### Table of volume per atom, band gap and density for crystals that contain tellurium

For 13 crystals that contain tellurium I calculated the volume per atom, band gap and density with PBE+rVV10L, using VASP, and collected the results below.

| crystal | volume per atom (Å³) | band gap (eV) | density (g/cm³) |
|---|---|---|---|
| WMoTe2S2 (P3m1) | 21.344 | 0.524 | 7.8 |
| MoTeS (R3m) | 21.419 | 0.486 | 6.6 |
| WTeS (P3m1) | 21.759 | 0.000 | 8.7 |
| WMoTe2SeS (P3m1) | 22.162 | 0.560 | 8.1 |
| RuTe2 (Pnnm) | 23.137 | 0.286 | 8.5 |
| MoSnTe2Se2 (P-6m2) | 25.124 | 0.000 | 6.9 |
| CdTe (rock salt) | 28.193 | 0.000 | 7.1 |
| TiSn2Te6 (P-3m1) | 30.026 | 0.000 | 6.5 |
| SnBiSbTe4 (R3m) | 33.341 | 0.233 | 6.8 |
| BaSrZr2Te6 (P-6m2) | 33.639 | 0.000 | 5.8 |
| Bi2Te3 (R-3m) | 34.778 | 0.273 | 7.6 |
| CdTe (wurtzite) | 35.492 | 0.625 | 5.6 |
| Pb2TeSe (P3m1) | 39.991 | 0.971 | 6.4 |

WTeS has the highest density in the table at 8.7 g/cm³, and CdTe (wurtzite) the lowest at 5.6 g/cm³. There is a rough inverse trend. A higher density usually comes with a smaller volume per atom.

This does not hold for Bi2Te3 and MoTeS, though: the density of Bi2Te3 is higher (7.6 g/cm³ compared with 6.6 g/cm³), yet its volume per atom is larger than that of MoTeS (34.778 Å³ compared with 21.419 Å³). Although Bi2Te3 has more room per atom, it is denser than MoTeS, because its atoms are heavier on average (160.2 u versus 85.2 u). Density is the mean atomic mass divided by the volume per atom, so this accounts for the difference. The same thing happens with WTeS and WMoTe2S2. With 8.7 g/cm³, WTeS has the higher density (against 7.8 g/cm³ for WMoTe2S2), but its volume per atom is larger: 21.759 Å³ against 21.344 Å³. WTeS has the larger volume per atom, yet it is the denser of the two. The reason is its heavier atoms: a mean atomic mass of 114.5 u against 99.9 u for WMoTe2S2. Density is mean atomic mass over volume per atom, so the heavier atoms more than make up for the extra room. A similar density doesn't mean a similar volume per atom. MoTeS has 6.6 g/cm³ and TiSn2Te6 has 6.5 g/cm³, but their volume per atom comes out at 21.419 Å³ and 30.026 Å³. 3 of the crystals contain tungsten. Their density averages 8.2 g/cm³, while the others come to 6.8 g/cm³.